Calculations with MS2 in GPAW give the minimum direct gaps listed below for 6 crystals that contain tungsten. All calculations use crystal structures that had previously been relaxed with rVV10. The mean atomic masses are obtained from the formulas, not from the calculations.

```
crystal,minimum direct gap (eV),mean atomic mass (u)
WMoS4 (P-6m2),1.35,68
WMo3Se8 (P-6m2),1.15,92
WMoSe4 (P-6m2),1.14,99
WMo3Te8 (P-6m2),0.84,124
WMoTe4 (P-6m2),0.83,132
W2Te3Se (P3m1),0.77,138
```

Ranking the crystals by minimum direct gap gives precisely the opposite sequence to ranking them by mean atomic mass, with no exception. Of all crystals listed, WMoS4 has the largest minimum direct gap (1.35 eV), while W2Te3Se has the smallest (0.77 eV). The series WMoS4 1.35 eV, WMoSe4 1.14 eV, WMoTe4 0.83 eV exchanges one element for the next heavier member of its group. At each step, the minimum direct gap becomes smaller.